### Elastic constant C44 and elastic constant C13 of crystals of space group I-4 that contain nitrogen

The table lists the elastic constant C44 and elastic constant C13 of 12 crystals of space group I-4 that contain nitrogen, calculated with PET-OMAD-S in UPET. The formula alone sets the mean atomic mass, so this column is not a calculated result.

```
crystal    C44 (GPa)  mean atomic mass (u)  C13 (GPa)
ScAl2InN4      95.50                 33.72     136.76
MgAl2GeN4     137.23                 25.87     136.10
NaLiAsPN4      93.07                 23.98      86.49
ZrSi5N8       109.53                 24.55     179.11
Mg2SiSnN4     113.14                 31.43     126.97
KLi3H8N4        1.49                  7.75       7.04
GaInB2N4      191.35                 32.77     189.47
MgGa2GeN4     126.36                 36.55     129.53
SiGe5N8       150.81                 35.95     161.94
MgIn2GeN4      91.14                 47.83     114.36
Si5SnN8       152.60                 26.51     187.59
BNO4          125.36                 14.80      90.30
```

The elastic constant C44 ranges from 1.49 GPa for KLi3H8N4 up to 191.35 GPa for GaInB2N4. Crystals with a higher elastic constant C44 mostly have a higher elastic constant C13 as well. One exception is MgAl2GeN4 compared with ZrSi5N8. Its elastic constant C44 is higher (137.23 GPa against 109.53 GPa), while its elastic constant C13 is lower (136.10 GPa against 179.11 GPa). The elastic constant C44 decreases step by step along MgAl2GeN4 137.23 GPa, MgGa2GeN4 126.36 GPa, MgIn2GeN4 91.14 GPa, where only one element moves down its group.